I ran PBEsol calculations in the unnamed code for 11 crystals of space group P4/mmm. The table gives their electron mean free path at 300 K, basal-plane Drude plasma energy, basal-plane phonon-limited resistivity at 300 K and density of states near the Fermi level.

| crystal | electron mean free path at 300 K (nm) | basal-plane Drude plasma energy (eV) | basal-plane phonon-limited resistivity at 300 K (μΩ cm) | DOS within 0.2 eV of the Fermi level (states/eV per atom) |
|---|---|---|---|---|
| Al5Ag | 14.63 | 10.57 | 3.99 | 0.38 |
| In4CuAu | 17.20 | 7.44 | 6.63 | 0.33 |
| CuPt | 13.36 | 6.96 | 6.75 | 1.03 |
| ZrHfB2 | 7.82 | 6.93 | 9.57 | 0.55 |
| ZnNiCu2 | 30.54 | 6.50 | 3.09 | 0.28 |
| TiAg3 | 6.17 | 5.70 | 19.25 | 0.81 |
| ZrTaAl2 | 7.43 | 5.29 | 16.43 | 0.56 |
| TiAl3Ni2 | 9.65 | 4.60 | 13.80 | 0.56 |
| TiAl2Co | 6.52 | 4.37 | 15.65 | 0.76 |
| Nb3In | 6.16 | 4.31 | 22.37 | 0.63 |
| Ti2InW | 4.84 | 3.97 | 30.80 | 0.66 |

Crystals with a higher density of states near the Fermi level mostly have a shorter electron mean free path at 300 K. It is a tendency, not a strict rule. Against this, CuPt has a higher density of states near the Fermi level than Nb3In (1.03 states/eV per atom against 0.63 states/eV per atom). Its electron mean free path at 300 K, 13.36 nm, is longer than that of Nb3In, 6.16 nm. For density of states near the Fermi level, CuPt is at the top with 1.03 states/eV per atom. ZnNiCu2 is at the bottom with 0.28 states/eV per atom.